# Table of Poisson's ratio, refractive index and Young's modulus for crystals of space group P4mm

This table gives the Poisson's ratio, refractive index and Young's modulus of 7 crystals of space group P4mm. All values were calculated with PBEsol using Quantum ESPRESSO. I should add that these results say nothing about whether each crystal can actually be made. Some have not been made and exist only on paper.

| crystal | Poisson's ratio | long-wavelength refractive index | Young's modulus (GPa) |
|---|---|---|---|
| CsNbO3 | 0.3048 | 2.077 | 80.6 |
| CsKHCl | 0.2979 | 1.628 | 16.2 |
| Sr2H2BrCl | 0.2578 | 1.973 | 57.4 |
| Ba2ZrTiO6 | 0.2418 | 2.313 | 233.4 |
| CsRbICl | 0.3000 | 1.617 | 12.4 |
| Ba2HfTiO6 | 0.2361 | 2.282 | 245.1 |
| Cs2LiAgCl4 | 0.3512 | 1.743 | 17.8 |

There is a general tendency for the refractive index to be higher when the Young's modulus is higher. The tendency does not hold for Ba2HfTiO6 and Ba2ZrTiO6. The Young's modulus of Ba2HfTiO6 is higher (245.1 GPa, against 233.4 GPa for Ba2ZrTiO6). Its refractive index is lower (2.282, against 2.313). Separating the 4 crystals that contain chlorine from the rest gives mean refractive indices of 1.740 and 2.224, respectively. In this set, the refractive index is highest for Ba2ZrTiO6 and lowest for CsRbICl.